Calculated values of distance to the site's neighbours and change in volume per atom are given below for 13 point defects in crystals that contain aluminium. All were obtained with SevenNet-0 using SevenNet 0.13.0.

```
crystal	crystal structure	defect	mean distance to neighbours (Å)	change in volume (%)
AlGaB2N4	P3m1	C-doped, cell of 32 atoms	1.6036	0.9
Mg2AlIN2	I-4m2	Ga-doped, cell of 30 atoms	2.0180	0.2
AlGaIn2N4	P2_1	Fe-doped, cell of 32 atoms	2.0181	0.0
Ti3Al2Mo3C4	P3m1	Nb-doped, cell of 48 atoms	2.1491	0.2
ScAlIn2O6	R3	Zn-doped, cell of 40 atoms	2.1503	2.0
Zn2Al3InO8	Cm	F-doped, cell of 28 atoms	2.2553	2.4
Al4InSb5	R3m	Si-doped, cell of 30 atoms	2.4904	-1.5
AlInSbP	Pmm2	Si-doped, cell of 32 atoms	2.4939	-1.9
AlAs	wurtzite	Se-doped, cell of 36 atoms	2.5178	-0.2
AlGa2Sb3	I-4m2	Si-doped, −1% biaxial strain in the (001) plane, cell of 30 atoms	2.6417	-0.1
Al3Pt2	P-3m1	Cd-doped, −0.8% biaxial strain in the (0001) plane, cell of 45 atoms	2.9169	1.0
Mg6AlSn	P-6m2	Ag-doped, cell of 24 atoms	3.0884	-1.3
Al4CuPt	I422	25% In	3.0977	8.0
```

The largest distance to the site's neighbours in the table is found for Al4CuPt with 25% In (3.0977 Å), the smallest for C-doped AlGaB2N4 (1.6036 Å). No clear relation between the distance to the site's neighbours and the change in volume per atom is apparent in this table. The 3 crystals that contain nitrogen have a mean distance to the site's neighbours of 1.8799 Å, the others one of 2.5802 Å. The change in volume per atom is -1.3 % for Ag-doped Mg6AlSn and 8.0 % for Al4CuPt with 25% In, a clear difference, even though the distance to the site's neighbours is almost the same (3.0884 Å and 3.0977 Å).